**Calculated volume per atom and minimum direct gap for crystals of space group P4/mmm that contain oxygen**

What follows is a table of 10 crystals of space group P4/mmm that contain oxygen with their volume per atom and minimum direct gap. None of the values is measured. All were calculated at the LDA level using Quantum ESPRESSO.

```
crystal,volume per atom (Å³),minimum direct gap (eV)
ZrPbSeO2,18.119,0.934
MgZrAl2O6,9.282,2.706
BaZrAl2O6,10.182,2.146
CaZrAl2O6,9.464,2.456
BaSrTi2O6,11.882,1.897
Ba4CaSn5O15,13.457,1.778
SrZrAl2O6,9.721,2.350
SrZrTeO2,20.229,1.744
Sr2TiPbO6,12.981,1.948
Ba2NbGaO6,12.828,1.077
```

On the whole, crystals with a larger volume per atom have a smaller minimum direct gap, though there are exceptions. The tendency does not always hold. For Ba4CaSn5O15 the volume per atom is 13.457 Å³, for Ba2NbGaO6 it is 12.828 Å³. The minimum direct gap of Ba4CaSn5O15 is 1.778 eV, which is larger than the 1.077 eV of Ba2NbGaO6.